For 8 crystals of space group Fm-3m, the band gaps were calculated with PBEsol using Elk, and the results are gathered in the following table. The calculations start from crystal structures that had already been relaxed with r2SCAN. The mean atomic mass requires no calculation, since it is fixed by the chemical formula alone. Measured band gaps are, as a rule, larger than those calculated with PBEsol.

```json
[
  {"crystal": "K2NaAsCl6", "mean atomic mass (u)": 38.88, "band gap (eV)": 3.02},
  {"crystal": "Sr2ZrPdO6", "mean atomic mass (u)": 46.89, "band gap (eV)": 1.32},
  {"crystal": "Ba2ScTaO6", "mean atomic mass (u)": 59.66, "band gap (eV)": 3.08},
  {"crystal": "Cs2PbCl6", "mean atomic mass (u)": 76.19, "band gap (eV)": 1.35},
  {"crystal": "TaNbCo6", "mean atomic mass (u)": 78.43, "band gap (eV)": 0.00},
  {"crystal": "Nb3Ag", "mean atomic mass (u)": 96.65, "band gap (eV)": 0.00},
  {"crystal": "NbAg3", "mean atomic mass (u)": 104.13, "band gap (eV)": 0.00},
  {"crystal": "Ta3Ru", "mean atomic mass (u)": 160.98, "band gap (eV)": 0.00}
]
```

The mean atomic mass and the band gap tend to run in opposite directions here: a higher mean atomic mass usually goes together with a smaller band gap. The comparison between Ba2ScTaO6 and K2NaAsCl6 does not fit this picture. The mean atomic mass of Ba2ScTaO6 is 59.66 u, higher than the 38.88 u of K2NaAsCl6, but the band gap of Ba2ScTaO6 is larger, at 3.08 eV compared with 3.02 eV.